For 10 crystals that contain lanthanum, the elastic constant C11, elastic constant C44, Young's modulus and maximum zone-centre phonon frequency without LO shift given below were calculated with PBE in SIESTA 5.4.2.

```
crystal	structure	C11 (GPa)	C44 (GPa)	Young's modulus (GPa)	max. phonon at Γ, no LO shift (cm⁻¹)
LaAlO3	cubic perovskite	332.36	155.1	325	653.75
La2PN	P4/mmm	152.28	46.2	132	261.51
LaS	rock salt	195.99	23.3	104	254.62
LaZn3Si2	P6/mmm	120.80	33.2	96	314.26
LaSe	rock salt	176.76	17.7	88	175.23
LaPtSb	P-6m2	157.19	31.6	72	182.80
Li2LaAl	Heusler	69.68	30.0	65	345.13
La2Ir2I	P6_3/mmc	130.96	18.1	61	209.49
LaTe	rock salt	143.54	6.8	54	147.45
La3In	Cu3Au type	57.49	24.7	49	109.02
```

At the top of the maximum zone-centre phonon frequency without LO shift scale stands LaAlO3 with 653.75 cm⁻¹, at the bottom La3In with 109.02 cm⁻¹. Crystals with a higher Young's modulus tend to have a higher maximum zone-centre phonon frequency without LO shift as well.

LaS is an exception: its Young's modulus is higher than that of Li2LaAl (104 GPa against 65 GPa), yet its maximum zone-centre phonon frequency without LO shift is lower (254.62 cm⁻¹ against 345.13 cm⁻¹). The crystals LaS 254.62 cm⁻¹, LaSe 175.23 cm⁻¹, LaTe 147.45 cm⁻¹ differ only in one element, taken from successive rows of the same group, and their maximum zone-centre phonon frequency without LO shift decreases throughout.